## Crystals of four elements, calculated Young's modulus and elastic constant C11

In the table, 10 crystals of four elements are given with their Young's modulus and elastic constant C11, which were obtained from PET-OMAD-S calculations in UPET. The mean atomic mass is not a calculated result but follows from the formula.

| crystal | structure | Young's modulus (GPa) | C11 (GPa) | mean atomic mass (u) |
|---|---|---|---|---|
| Y3Sc2AlN6 | P3m1 | 296.29 | 344 | 39.0 |
| TiTaNbAl5 | P4/mmm | 176.22 | 176 | 57.1 |
| ZrVWC3 | P3m1 | 427.24 | 502 | 60.3 |
| HfTiWC3 | P3m1 | 436.03 | 505 | 74.4 |
| Hf2Nb2CN3 | P4mm | 393.88 | 473 | 74.6 |
| Mg2Cd4Se5S | P3m1 | 37.39 | 69 | 77.1 |
| Ga2InBiP2 | P3m1 | 64.59 | 92 | 87.5 |
| BeCd2Te2Se | P3m1 | 36.17 | 56 | 94.7 |
| HfGeSnC | R3m | 105.90 | 146 | 95.5 |
| GeSnTeSe | P4/mmm | 63.21 | 84 | 99.5 |

Sorted by Young's modulus or by elastic constant C11, the crystals stand in exactly the same order.